## Change in volume per atom, distance to the site's neighbours and substitution energy across point defects in crystals that contain titanium

The table below lists the change in volume per atom, distance to the site's neighbours and substitution energy of 13 point defects in crystals that contain titanium, all calculated with PET-OMAD-S in UPET.

| crystal | crystal structure | defect | change in volume (%) | mean distance to neighbours (Å) | substitution energy (eV) |
|---|---|---|---|---|---|
| HfTi3Be4Si4 | P2/m | Y-doped, cell of 24 atoms | 4.407 | 2.763 | 0.40 |
| HfTiGa4 | I-4m2 | Hg-doped, cell of 24 atoms | 1.554 | 2.862 | 0.81 |
| TiSi | Cmmm | Zr-doped, cell of 32 atoms | 1.528 | 2.799 | 0.17 |
| TiAl6Mo | C2/m | Cd-doped, cell of 24 atoms | 1.286 | 2.822 | 0.66 |
| Ti2GaC | P6_3/mmc | Sn-doped, cell of 32 atoms | 1.105 | 2.956 | -0.16 |
| Ti2WSi6 | C222 | Mg-doped, cell of 36 atoms | 0.968 | 2.713 | 3.07 |
| TiMoC2 | R-3m | Nb-doped, cell of 28 atoms | 0.749 | 2.185 | -1.24 |
| Ti2Al9W | P4/mmm | Ta-doped, cell of 24 atoms | 0.217 | 2.805 | 0.89 |
| HfTi2O6 | C2 | Zr-doped, cell of 36 atoms | 0.202 | 1.951 | 0.24 |
| HfTiCN | I-4m2 | Mo-doped, cell of 32 atoms | 0.045 | 2.253 | 2.42 |
| TiNbN2 | Pmm2 | Ta-doped, cell of 32 atoms | 0.010 | 2.175 | -0.05 |
| TiIrO4 | Cmmm | Rh-doped, cell of 24 atoms | -0.358 | 1.979 | -0.17 |
| TiN | rock salt | Al-doped, cell of 32 atoms | -0.448 | 2.044 | 1.65 |

Crystals with a larger change in volume per atom mostly have a larger distance to the site's neighbours as well, though not in every case. One exception is Y-doped HfTi3Be4Si4 compared with Sn-doped Ti2GaC: the change in volume per atom of Y-doped HfTi3Be4Si4 is larger (4.407 % against 1.105 %), but its distance to the site's neighbours is smaller, at 2.763 Å against 2.956 Å.